Fermi velocity and density of states near the Fermi level of crystals of four elements

This table gives calculated Fermi velocity and density of states near the Fermi level for 8 crystals of four elements. The method is optB88-vdW, and the calculations were done in CP2K. The crystal structures were relaxed beforehand with r2SCAN. Unlike the other columns, the mean atomic mass needs no calculation. The formula fixes it.

| crystal | structure | mean Fermi velocity (×10⁵ m/s) | mean atomic mass (u) | DOS within 0.2 eV of the Fermi level (states/eV per atom) |
|---|---|---|---|---|
| ZnCuAgPt | Pmm2 | 8.691 | 107.97 | 0.29 |
| LiInAuSn | F-43m | 8.637 | 109.36 | 0.46 |
| HfTiCN | P4/mmm | 6.640 | 63.09 | 0.30 |
| TiTaCN | R3m | 6.472 | 63.71 | 0.34 |
| ZrNbSiGe | Pmmm | 5.294 | 71.21 | 0.58 |
| NbGaCS | R3m | 3.842 | 51.68 | 0.20 |
| YNbCS | R3m | 3.108 | 56.47 | 0.28 |
| ScNbCS | R3m | 3.047 | 45.48 | 0.31 |

Where the mean atomic mass is higher, the Fermi velocity is mostly higher too. ZrNbSiGe and HfTiCN go against this. Although ZrNbSiGe has the higher mean atomic mass of the two (71.21 u and 63.09 u), its Fermi velocity of 5.294 ×10⁵ m/s is lower than the 6.640 ×10⁵ m/s of HfTiCN.

Splitting the table helps here. The 3 crystals that contain sulfur have a mean Fermi velocity of 3.332 ×10⁵ m/s, the others one of 7.147 ×10⁵ m/s. The Fermi velocity ranges from 3.047 ×10⁵ m/s for ScNbCS to 8.691 ×10⁵ m/s for ZnCuAgPt. Calculations of this kind do not show whether all of these crystals can be made. Some of them exist only on paper.